### Computed Poisson's ratio, density, Debye temperature and Young's modulus of crystals that contain sodium

The table lists Poisson's ratio, density, Debye temperature and Young's modulus for 9 crystals that contain sodium, calculated at the PBE level with the unnamed plane-wave code.

| crystal | structure | Poisson's ratio | density (g/cm³) | elastic Debye temperature (K) | Young's modulus (GPa) |
|---|---|---|---|---|---|
| NaSc2HgTe4 | P4/mmm | 0.3087 | 6.14 | 205.9 | 56.5 |
| NaSc2AgTe4 | P4/mmm | 0.3007 | 5.65 | 226.7 | 61.3 |
| NaLiSn4As4 | P2/m | 0.3105 | 5.21 | 187.4 | 37.6 |
| BaNaCuO2 | C2/c | 0.3751 | 4.70 | 205.9 | 33.4 |
| NaLaSO | P4/nmm | 0.3062 | 4.32 | 297.3 | 66.7 |
| NaLiNb2O6 | R3 | 0.3044 | 4.18 | 413.2 | 90.0 |
| Na3BiO4 | I-42m | 0.3401 | 4.02 | 241.6 | 38.2 |
| NaMnO2 | C2/m | 0.2265 | 4.02 | 542.7 | 135.0 |
| K4Na2Al2AsP3 | Cm | 0.2245 | 2.23 | 295.8 | 38.9 |

NaSc2HgTe4 has the highest density (6.14 g/cm³), K4Na2Al2AsP3 the lowest (2.23 g/cm³). A higher Debye temperature tends to go with a lower density. NaLaSO and Na3BiO4 run against this trend. The Debye temperature of NaLaSO is higher (297.3 K against 241.6 K), but its density is higher (4.32 g/cm³ against 4.02 g/cm³). NaLiNb2O6 and K4Na2Al2AsP3 also deviate, since NaLiNb2O6 has the higher Debye temperature (413.2 K vs. 295.8 K) but the higher density (4.18 g/cm³ vs. 2.23 g/cm³). Despite similar Debye temperatures, 297.3 K and 295.8 K, the density of NaLaSO (4.32 g/cm³) differs clearly from that of K4Na2Al2AsP3 (2.23 g/cm³). Calculations of this kind cannot confirm that every crystal here can be made. Some exist only on paper.